The mean nearest-neighbour distance and surface energy of films that contain cobalt

The table lists the mean nearest-neighbour distance and surface energy of 8 films that contain cobalt, all calculated with PET-OMat-S in UPET.

```
crystal         crystal structure    film  mean nearest-neighbour distance (Å)  surface energy (J/m²)
CoNiB2(010)                  Amm2   8.8 Å                                1.923                  2.725
FeCo2Se4(001)                C2/m   5.4 Å                                2.261                  0.573
CoMoSi(110)          half-Heusler   3.9 Å                                2.261                  1.966
CoNiRuSi6(100)               Imm2   7.6 Å                                2.333                  1.407
FeCo2(11-20)                P-3m1   6.2 Å                                2.402                  2.472
VCo6Ge6(10-11)             P6/mmm  11.2 Å                                2.403                  1.449
AlCoRu(001)                  Cmcm  10.6 Å                                2.455                  1.745
Al2CoNi(100)               I4/mmm   4.1 Å                                2.471                  1.825
```

Of all entries, Al2CoNi(100) shows the largest mean nearest-neighbour distance (2.471 Å), while CoNiB2(010) shows the smallest (1.923 Å). We find no clear connection between the mean nearest-neighbour distance and the surface energy among these crystals. FeCo2(11-20) and VCo6Ge6(10-11) have nearly the same mean nearest-neighbour distance, 2.402 Å and 2.403 Å, but their surface energy differs clearly: 2.472 J/m² against 1.449 J/m².